SIESTA calculations at the PBEsol+D3(BJ) level gave the volume per atom and effective hole mass of the 17 crystals of space group Cm listed here.

| crystal | volume per atom (Å³) | hole mass (mₑ) |
|---|---|---|
| AlGa2InO6 | 11.1 | 2.82 |
| Ga3InO6 | 11.4 | 2.60 |
| Mg6Cd2SeS7 | 23.2 | 0.61 |
| Al2InN3 | 11.9 | 0.56 |
| Zn6Cd2SeS7 | 20.7 | 0.47 |
| Al2SeS | 22.3 | 0.43 |
| AlGa3In2N6 | 12.4 | 0.40 |
| Ga2InN3 | 12.6 | 0.29 |
| ZnHgS2 | 21.8 | 0.26 |
| AlGaInP3 | 21.7 | 0.26 |
| Cd4TeSeS2 | 27.3 | 0.24 |
| Zn2HgSeS2 | 21.3 | 0.23 |
| Cd4Te2SeS | 29.6 | 0.21 |
| Al4InSb2As3 | 26.0 | 0.18 |
| Al3In2Sb2As3 | 27.0 | 0.14 |
| In7As3P4 | 26.2 | 0.08 |
| AlGa6Sb2As5 | 24.1 | 0.07 |

As a rule, a larger volume per atom goes with a smaller effective hole mass in this table. One exception: Mg6Cd2SeS7 has a larger volume per atom than Ga2InN3 (23.2 Å³ against 12.6 Å³), while its effective hole mass is larger (0.61 mₑ against 0.29 mₑ). The 3 crystals that contain nitrogen have a mean volume per atom of 12.3 Å³, the others one of 22.4 Å³.